# Computed formation energy and mean nearest-neighbour distance of crystals of three elements

We calculated formation energy and mean nearest-neighbour distance for 9 crystals of three elements. The method was SevenNet-0, and the program was SevenNet 0.13.0.

```
crystal              formation energy (eV/atom)  mean nearest-neighbour distance (Å)
Al4SiO8 (C2/m)                            −2.95                                1.780
Ca2TeO5 (C2/c)                            −2.18                                2.046
SnSiO4 (P6_3mc)                           −2.04                                1.670
Y6AlN7 (C2/m)                             −1.56                                2.317
Nb2CdSe6 (P4_2/mnm)                       −0.51                                2.574
LiMn2Te4 (spinel)                         −0.28                                2.731
Ga3SbAs2 (I-4m2)                          −0.26                                2.530
Ni2PdPt (Pmmm)                            −0.04                                2.633
Co2CuSn (Heusler)                          0.05                                2.575
```

- Crystals with a higher formation energy mostly have a larger mean nearest-neighbour distance as well.
- The tendency does not hold for Co2CuSn and LiMn2Te4. Co2CuSn has a higher formation energy (0.05 eV/atom vs. −0.28 eV/atom). Its mean nearest-neighbour distance is nonetheless smaller (2.575 Å vs. 2.731 Å).
- For the mean nearest-neighbour distance, SnSiO4 marks the low end of the table and LiMn2Te4 the high end.